The workflow computed mean nearest-neighbour distance, bulk modulus and shear modulus for 7 crystals of space group Pm-3m. It used PBE+D3 as the method and CP2K as the program. The results are collected in the following table. The chemical formula alone gives the mean atomic mass. It is listed for reference, not as a calculated result.

| crystal | mean nearest-neighbour distance (Å) | bulk modulus (GPa) | shear modulus (GPa) | mean atomic mass (u) |
|---|---|---|---|---|
| RbNa3F4 | 2.544 | 34.61 | 19.85 | 29 |
| Mg3CdO4 | 2.221 | 136.78 | 85.87 | 31 |
| Mg3ZnS4 | 2.600 | 79.51 | 56.99 | 33 |
| MgCd3O4 | 2.342 | 128.51 | 53.80 | 53 |
| Mg3ZnSe4 | 2.736 | 67.00 | 46.16 | 57 |
| Ca3PbO | 2.619 | 53.77 | 46.57 | 69 |
| As | 2.722 | 80.96 | 41.91 | 75 |

- Of all crystals in the table, Mg3ZnSe4 has the largest mean nearest-neighbour distance, with 2.736 Å. Mg3CdO4 has the smallest, with 2.221 Å.
- The mean atomic mass and the mean nearest-neighbour distance mostly rise together. Where the mean atomic mass is higher, the mean nearest-neighbour distance is usually larger too.
- Mg3CdO4 and RbNa3F4 are an example of an exception. Although the mean atomic mass of Mg3CdO4 is higher, at 31 u against 29 u, its mean nearest-neighbour distance is smaller, at 2.221 Å against 2.544 Å.